**Table of maximum atomic spin moment and formation energy for crystals that contain palladium**

Listed here are 10 crystals that contain palladium together with their maximum atomic spin moment and formation energy. All values were obtained from PBE calculations carried out in VASP.

```
crystal               max. spin moment of an atom (μB)  formation energy (eV/atom)
EuPd2As2 (P4/mmm)                                 6.52                      -0.777
Ca2CoPd2Sb4 (I4/mmm)                              0.76                      -0.613
Al7Ni6Hg6Pd7 (R-3)                                0.00                      -0.328
La6Ni12Ag4Pd (Im-3m)                              0.00                      -0.271
Fe4NiPd3Pt4 (P1)                                  3.07                      -0.132
PdRuGe (P4/nmm)                                   0.47                      -0.100
Fe2CoPd (Amm2)                                    2.89                       0.020
Ni12Pd2Pt (C2/m)                                  0.71                       0.050
Cr3Pd3C (I-42d)                                   2.51                       0.145
Ni3Cu2Pd5C2 (F-43m)                               0.60                       0.284
```

The formation energy and the maximum atomic spin moment of these crystals show no evident connection. Separating the 5 crystals that contain nickel from the rest gives mean maximum atomic spin moment values of 0.88 μB and 2.63 μB respectively.